Results for point defects in crystals that contain selenium: maximum shift of a host atom and outward shift of the neighbours

Calculations with SevenNet-0, carried out in SevenNet 0.13.0, provided the maximum shift of a host atom and outward shift of the neighbours of the 13 point defects in crystals that contain selenium given in the table.

```
crystal        crystal structure                                                       defect  max. shift of a host atom (Å)  mean outward shift of neighbours (Å)
ScSbTe2Se                      –                   Se-on-Sb antisite, sheet, cell of 35 atoms                           0.30                                 0.300
Bi2Sb2Te2SeS3                  –      S-on-Sb antisite (3-fold site), sheet, cell of 20 atoms                           1.00                                 0.278
NaCrSeS                      R3m                                  S vacancy, cell of 27 atoms                           0.27                                 0.265
NaCrSe2                     R-3m                                 Se vacancy, cell of 27 atoms                           0.26                                 0.259
As2Se3                         –                   Se-on-As antisite, sheet, cell of 30 atoms                           0.32                                 0.183
MnGeP2Se6                      –                    Ge-on-P antisite, sheet, cell of 30 atoms                           0.22                                 0.158
ZnCd4Te4Se                 I-4m2  Te-on-Cd antisite (next to 2 Se and 2 Te), cell of 30 atoms                           0.31                                 0.106
SnPb4Se5                    R-3m            Sn-on-Se antisite (site 2 of 3), cell of 30 atoms                           0.07                                 0.034
Pb2TeSe                       Pm            Pb-on-Te antisite (site 3 of 3), cell of 24 atoms                           0.04                                 0.002
MgZn2SeS2                   P3m1                   S vacancy (next to 4 Zn), cell of 23 atoms                           0.68                                 0.000
CdPbSeS                      R3m                           S-on-Pb antisite, cell of 28 atoms                           0.42                                −0.016
PbSe                   rock salt                          Se-on-Pb antisite, cell of 32 atoms                           0.12                                −0.122
Zn2CdSe3                    P3m1         Se vacancy (next to 3 Cd and 1 Zn), cell of 23 atoms                           0.54                                −0.278
```

When the crystals are compared by maximum shift of a host atom, no consistent trend in the outward shift of the neighbours is observed. A mean outward shift of the neighbours of −0.063 Å is obtained for the 3 crystals that contain cadmium, compared with 0.136 Å for the rest.